Below: density of states near the Fermi level, lattice parameter a and Fermi velocity for 9 crystals of space group R-3m, as calculated with RPBE in SIESTA. The column for mean atomic mass came from the chemical formula alone, not from any calculation.

```
crystal  DOS within 0.2 eV of the Fermi level (states/eV per atom)   a (Å)  mean atomic mass (u)  mean Fermi velocity (×10⁵ m/s)
MnCoO2                                                       0.948  3.0862                 36.47                            0.85
NiRu                                                         1.482  2.6365                 79.88                            3.37
Ti2SiC                                                       0.509  3.0817                 33.96                            3.87
RuMo                                                         1.063  2.7731                 98.51                            5.39
RhRu                                                         1.114  2.7095                101.99                            5.75
WMo                                                          0.799  3.0160                139.90                            6.50
Zr2CN                                                        0.262  3.3088                 52.12                            7.98
Al2PN                                                        0.199  3.1957                 24.74                            8.06
Al2SbP                                                       0.384  3.7359                 51.67                            8.54
```

A higher density of states near the Fermi level tended to go with a lower Fermi velocity in this table. One case ran the other way: RhRu, with the higher density of states near the Fermi level (1.114 states/eV per atom against 0.948 states/eV per atom for MnCoO2), had a Fermi velocity of 5.75 ×10⁵ m/s, higher than the 0.85 ×10⁵ m/s of MnCoO2. The highest Fermi velocity in the table was found for Al2SbP, at 8.54 ×10⁵ m/s. The lowest Fermi velocity was that of MnCoO2, at 0.85 ×10⁵ m/s.